# The calculated volume per atom and density of a set of crystals that contain oxygen

Using PBE+rVV10 in VASP, we calculated the volume per atom and density of 6 crystals that contain oxygen, and the results are collected in the table below. The mean atomic mass in the table is not a calculated result, but follows directly from each formula.

```
crystal          volume per atom (Å³)  mean atomic mass (u)  density (g/cm³)
BiClO (P4/nmm)                  18.93                 86.81             7.62
HfO2 (rutile)                   12.59                 70.16             9.25
CdO (rock salt)                 13.45                 64.20             7.93
BaTiO3 (P4mm)                   13.21                 46.64             5.86
MgO2 (Pa-3)                      9.61                 18.77             3.24
BPO4 (I-4)                      10.67                 17.63             2.74
```

Where the mean atomic mass is higher, the density is usually higher as well. The comparison of BiClO with HfO2 goes against the trend. With 86.81 u to 70.16 u, BiClO has the higher mean atomic mass, but with 7.62 g/cm³ to 9.25 g/cm³, its density is the lower of the two. Although its atoms are heavier, BiClO is less dense than HfO2. This comes down entirely to space: each atom in BiClO occupies 18.93 Å³, compared with 12.59 Å³ in HfO2.